The table lists the band gap and effective electron mass of 8 crystals of space group Pmmm, calculated at the PBE level with SIESTA. The geometries used here were obtained from an earlier relaxation with PBEsol. The mean atomic mass is fixed by the chemical formula and therefore does not depend on the calculations.

<table>
<tr><th>crystal</th><th>band gap (eV)</th><th>electron mass (mₑ)</th><th>mean atomic mass (u)</th></tr>
<tr><td>Ti2GeSnO8</td><td>1.3</td><td>0.48</td><td>34.6</td></tr>
<tr><td>HfSi2SnO8</td><td>1.9</td><td>0.45</td><td>40.1</td></tr>
<tr><td>Zr2HfGeO8</td><td>1.3</td><td>0.36</td><td>46.8</td></tr>
<tr><td>HfSiSn2O8</td><td>1.5</td><td>0.28</td><td>47.7</td></tr>
<tr><td>ZrHfGeSnO8</td><td>1.2</td><td>0.32</td><td>49.1</td></tr>
<tr><td>SrSiGePbO6</td><td>0.3</td><td>0.21</td><td>49.2</td></tr>
<tr><td>HfGeSn2O8</td><td>1.1</td><td>0.24</td><td>51.4</td></tr>
<tr><td>Cs2Pb2I3Br3</td><td>1.2</td><td>0.15</td><td>130.1</td></tr>
</table>

The largest effective electron mass in the table, 0.48 mₑ, belongs to Ti2GeSnO8, and the smallest, 0.15 mₑ, to Cs2Pb2I3Br3. The effective electron mass generally runs counter to the mean atomic mass, being smaller in crystals whose mean atomic mass is higher.

One departure from the trend concerns ZrHfGeSnO8 and HfSiSn2O8: the mean atomic mass of ZrHfGeSnO8 is higher (49.1 u versus 47.7 u), yet its effective electron mass (0.32 mₑ) is larger than that of HfSiSn2O8 (0.28 mₑ). The 5 crystals that contain tin have a mean effective electron mass of 0.35 mₑ, compared with 0.24 mₑ for the remaining entries.